Films that contain yttrium and their calculated surface energy, mean nearest-neighbour distance and density of states near the Fermi level

Calculated values of the surface energy, mean nearest-neighbour distance and density of states near the Fermi level for 12 films that contain yttrium are summarized below. The calculations used PBEsol as implemented in VASP.

```
crystal        crystal structure    film  surface energy (J/m²)  mean nearest-neighbour distance (Å)  DOS within 0.2 eV of the Fermi level (states/eV per atom)
YMg(110)               CsCl type  16.1 Å                    1.1                               3.2213                                                       1.29
YBi(001)               rock salt   9.4 Å                    0.6                               3.0644                                                       0.15
YSb(001)               rock salt   9.2 Å                    0.6                               3.0113                                                       0.14
LaYSi(100)                I4/mmm   6.7 Å                    1.1                               3.0027                                                       1.47
YCdPt(110)                  I4mm   7.8 Å                    1.0                               2.8484                                                       0.64
Y3Si2I(11-20)              P-3m1   8.3 Å                    1.2                               2.8044                                                       0.52
YCu(110)               CsCl type   9.7 Å                    1.2                               2.8009                                                       0.83
LuYAgOs(110)               F-43m   4.8 Å                    1.3                               2.7335                                                       0.59
YZrPt2(010)                 Amm2   7.0 Å                    1.6                               2.7184                                                       0.50
YOs2(10-10)             P6_3/mmc   9.1 Å                    2.4                               2.6557                                                       1.27
YRh2Si2(100)              I4/mmm   6.0 Å                    2.2                               2.4789                                                       0.58
YNi2Si2(100)              I4/mmm   7.8 Å                    2.0                               2.3700                                                       0.65
```

Crystals with a higher surface energy tend to have a smaller mean nearest-neighbour distance, although the trend is not strict. YMg(110) runs against this trend. Its surface energy is higher than that of YSb(001) (1.1 J/m² against 0.6 J/m²), yet its mean nearest-neighbour distance is larger (3.2213 Å against 3.0113 Å).